### Maximum gap near the Fermi level, change in volume per atom and distance to the site's neighbours for a set of point defects in crystals that contain aluminium

For 7 point defects in crystals that contain aluminium, the table gives the maximum gap near the Fermi level, change in volume per atom and distance to the site's neighbours. The calculations used r2SCAN as implemented in the unnamed plane-wave code.

```
crystal,crystal structure,defect,max. gap near the Fermi level (eV),change in volume (%),mean distance to neighbours (Å)
TiAl2O5,Cmcm,"S-doped, cell of 48 atoms",2.8,4.584,2.249
AlP,zinc blende,6.25% Br,1.4,1.196,2.777
Al2Ga3InN6,Cm,11.1% Ge,2.1,0.812,1.903
AlN,zinc blende,"Sc-doped, cell of 54 atoms",3.9,1.334,2.036
ScAl2N3,P6_3mc,4.17% C,1.8,0.614,2.046
Hf2AlPt2Sb,I-42d,"Y-doped, cell of 24 atoms",1.1,1.712,3.032
GaAlAs2,Cm,"Si-doped, cell of 36 atoms",1.6,-0.256,2.405
```

Y-doped Hf2AlPt2Sb has the largest distance to the site's neighbours, at 3.032 Å, and Al2Ga3InN6 with 11.1% Ge the smallest, at 1.903 Å. The maximum gap near the Fermi level tends to be smaller in crystals whose distance to the site's neighbours is larger. The tendency does not hold for S-doped TiAl2O5 and Al2Ga3InN6 with 11.1% Ge. Although the distance to the site's neighbours of S-doped TiAl2O5 is larger (2.249 Å against 1.903 Å), its maximum gap near the Fermi level is larger (2.8 eV against 2.1 eV). Crystals that contain nitrogen (3 of them) have a mean distance to the site's neighbours of 1.995 Å, compared with 2.616 Å for the others.